Calculated band gap, surface energy, ionisation energy and electron affinity of films with (010) faces that contain oxygen

Below are the band gap, surface energy, ionisation energy and electron affinity of 7 films with (010) faces that contain oxygen, as calculated using r2SCAN in the unnamed code.

```
crystal          crystal structure    film  band gap (eV)  surface energy (J/m²)  ionisation energy (eV)  electron affinity (eV)
SiGeO4(010)                 P2_1/c   4.4 Å           3.97                   1.18                   9.077                   5.110
TaGaO4(010)                   P2/c  11.2 Å           3.71                   1.48                   7.856                   4.144
SnSiO4(010)                   Cmmm  16.3 Å           2.22                   1.45                   7.418                   5.197
Y2Hf2O7(010)                  C2/m  14.1 Å           4.11                   1.39                   5.821                   1.715
NaHO(010)                   P2_1/m  11.8 Å           3.24                   0.51                   4.362                   1.124
ScIn2Cu3O6(010)               C2/m   9.8 Å           0.86                   1.06                   4.355                   3.491
Li2O(010)                     Pnma   9.3 Å           3.02                   0.93                   3.960                   0.945
```

The electron affinity ranges from 0.945 eV for Li2O(010) to 5.197 eV for SnSiO4(010). The data suggest that the electron affinity is generally larger for crystals with a higher ionisation energy.

SiGeO4(010) and SnSiO4(010) are an exception: the ionisation energy of SiGeO4(010) is higher (9.077 eV against 7.418 eV), but its electron affinity of 5.110 eV is smaller than that of SnSiO4(010) (5.197 eV). A similar ionisation energy does not guarantee a similar electron affinity. NaHO(010) (4.362 eV) and ScIn2Cu3O6(010) (4.355 eV) have electron affinities of 1.124 eV and 3.491 eV respectively.